For 8 crystals of three elements, the following table gives the band gaps as calculated with PBE0 in VASP. The crystal structures come from an earlier relaxation with PBEsol. The mean atomic mass is given by the formula and is not a calculated result.

```
crystal  structure  mean atomic mass (u)  band gap (eV)
B2PN           R3m                  16.7          1.716
ScInN2      P4/mmm                  46.9          2.396
LiS3I         P6_3                  46.0          3.255
TiSiO4      I4_1md                  23.3          4.123
NaIF2         R-3m                  47.0          4.633
Si2GeN4         Pm                  26.4          6.031
LaYO3         P3m1                  55.2          6.336
Hf2GeO6       C222                  58.4          6.700
```

The band gap ranges from 1.716 eV for B2PN to 6.700 eV for Hf2GeO6. The mean atomic mass and the band gap largely go together: a higher mean atomic mass usually comes with a larger band gap. Compared with TiSiO4, ScInN2 has a higher mean atomic mass, 46.9 u against 23.3 u, but a band gap that is smaller, 2.396 eV against 4.123 eV. Although ScInN2 and NaIF2 share almost the same mean atomic mass (46.9 u and 47.0 u), their band gap is clearly different, 2.396 eV and 4.633 eV. The mean band gap is 5.720 eV among the 3 crystals that contain oxygen and 3.606 eV among the others.